### Mean nearest-neighbour distance, Fermi velocity and density of states near the Fermi level calculated for crystals that contain phosphorus

The table below gives the mean nearest-neighbour distance, Fermi velocity and density of states near the Fermi level for 10 crystals that contain phosphorus. All values were obtained from PBE calculations carried out in Quantum ESPRESSO 7.5.

| crystal | mean nearest-neighbour distance (Å) | mean Fermi velocity (×10⁵ m/s) | DOS within 0.2 eV of the Fermi level (states/eV per atom) |
|---|---|---|---|
| In2PTe (R-3m) | 2.8768 | 11.06 | 0.22 |
| MgCuPBr (Pmm2) | 2.3922 | 4.06 | 0.30 |
| AlBSbP (Pmm2) | 2.1975 | 5.78 | 0.30 |
| SrPbP (P-6m2) | 3.0658 | 6.56 | 0.33 |
| Ga2SbP (R-3m) | 2.6624 | 9.10 | 0.44 |
| GaSbP2 (P-4m2) | 2.4856 | 5.19 | 0.45 |
| MgIrP2 (R3m) | 2.3223 | 5.05 | 0.49 |
| WP (I4_1md) | 2.4668 | 4.66 | 0.55 |
| GaP (rock salt) | 2.5784 | 8.04 | 0.55 |
| MgCuPCl (P4/mmm) | 2.4444 | 3.72 | 0.68 |

- Values of the mean nearest-neighbour distance span the interval between 2.1975 Å, found for AlBSbP, and 3.0658 Å, found for SrPbP.
- A higher Fermi velocity is, for most of the crystals, accompanied by a larger mean nearest-neighbour distance.
- This trend is not without exceptions. AlBSbP has a higher Fermi velocity than WP (5.78 ×10⁵ m/s against 4.66 ×10⁵ m/s), yet its mean nearest-neighbour distance is smaller (2.1975 Å against 2.4668 Å).
- Another deviation is found when Ga2SbP is compared with SrPbP. The higher Fermi velocity belongs to Ga2SbP (9.10 ×10⁵ m/s, compared with 6.56 ×10⁵ m/s for SrPbP), but the mean nearest-neighbour distance of Ga2SbP, 2.6624 Å, is smaller than that of SrPbP, 3.0658 Å.